Values of substitution energy, change in volume per atom and distance to the site's neighbours for point defects in crystals that contain tantalum

Listed here are 10 point defects in crystals that contain tantalum together with their substitution energy, change in volume per atom and distance to the site's neighbours. All values were obtained from MACE-MPA-0 calculations carried out in MACE.

\begin{tabular}{lrrrrr}
\hline
crystal & crystal structure & defect & substitution energy (eV) & change in volume (\%) & mean distance to neighbours (Å) \\
\hline
TiTaSi2C4 & P3m1 & V-doped, cell of 32 atoms & 0.50 & -1.0 & 1.93 \\
ZrTiTaN3 & P3m1 & V-doped, cell of 24 atoms & -0.12 & -1.5 & 2.16 \\
TaVC2 & R-3m & Mo-doped, cell of 28 atoms & 1.32 & -0.1 & 2.20 \\
GdTaO4 & C2/c & P-doped, cell of 24 atoms & 7.01 & 4.1 & 2.35 \\
LiTaO3 & R3c & P-doped, cell of 40 atoms & 8.05 & 4.5 & 2.40 \\
Y3TaO7 & Cmcm & Sr-doped, cell of 44 atoms & 1.87 & 1.6 & 2.64 \\
TaAlNiAg & F-43m & Co-doped, cell of 32 atoms & 0.13 & -0.2 & 2.69 \\
Ti3TaSi4 & Pmmm & W-doped, cell of 32 atoms & 0.70 & -0.3 & 2.76 \\
Ta3Ru & P4/mmm & Fe-doped, cell of 32 atoms & 0.91 & -0.4 & 2.76 \\
K2TaNbO6 & Fm-3m & Ca-doped, cell of 30 atoms & -2.12 & -0.3 & 2.80 \\
\hline
\end{tabular}

Crystals with a higher substitution energy generally have a larger change in volume per atom as well. The tendency does not hold for Fe-doped Ta3Ru and Co-doped TaAlNiAg: Fe-doped Ta3Ru has the higher substitution energy of the two, 0.91 eV against 0.13 eV, but its change in volume per atom, -0.4 %, is smaller than that of Co-doped TaAlNiAg, -0.2 %. The highest substitution energy belongs to P-doped LiTaO3 (8.05 eV), the lowest to Ca-doped K2TaNbO6 (-2.12 eV). For the 4 crystals that contain oxygen, the mean substitution energy comes to 3.70 eV, whereas the other crystals average 0.57 eV. All defects considered are neutral. Their energies are given for atoms exchanged with the pure elements.